Density of states near the Fermi level and Fermi velocity for a set of crystals that contain titanium

For 13 crystals that contain titanium, the table gives density of states near the Fermi level and Fermi velocity. The values come from PBEsol calculations run in FLEUR MaX-R8.1. Unlike the other columns, the mean atomic mass needs no calculation beyond the formula.

```
crystal            DOS within 0.2 eV of the Fermi level (states/eV per atom)  mean atomic mass (u)  mean Fermi velocity (×10⁵ m/s)
TiTaW2 (F-43m)                                                         1.087                149.12                            5.44
Ti2TaW (F-43m)                                                         1.763                115.13                            3.64
TiTaMo2 (Pmmm)                                                         1.127                105.18                            4.77
TiNi2Au (Heusler)                                                      1.011                 90.56                            3.13
TiTaAlRu (P4mm)                                                        1.092                 89.22                            2.52
TiWN2 (P-6m2)                                                          0.464                 64.93                            2.47
TiGa3 (I4/mmm)                                                         0.355                 64.26                            5.56
TiMoSeS (P3m1)                                                         0.697                 63.71                            3.80
TiZnCu2 (Heusler)                                                      0.415                 60.08                            4.43
TiNbSi2 (R-3m)                                                         0.593                 49.24                            3.58
TiNbN2 (P-6m2)                                                         0.453                 42.20                            3.76
ZrTiC2 (R-3m)                                                          0.154                 40.78                            5.49
TiCrN2 (Pmm2)                                                          0.187                 31.97                            2.47
```

The density of states near the Fermi level barely separates TiTaW2 (1.087 states/eV per atom) from TiTaAlRu (1.092 states/eV per atom), whereas the Fermi velocity does: 5.44 ×10⁵ m/s against 2.52 ×10⁵ m/s. Across these crystals, knowing the density of states near the Fermi level says little about the Fermi velocity. A mean Fermi velocity of 2.90 ×10⁵ m/s holds for the 3 crystals that contain nitrogen, against 4.24 ×10⁵ m/s for the rest.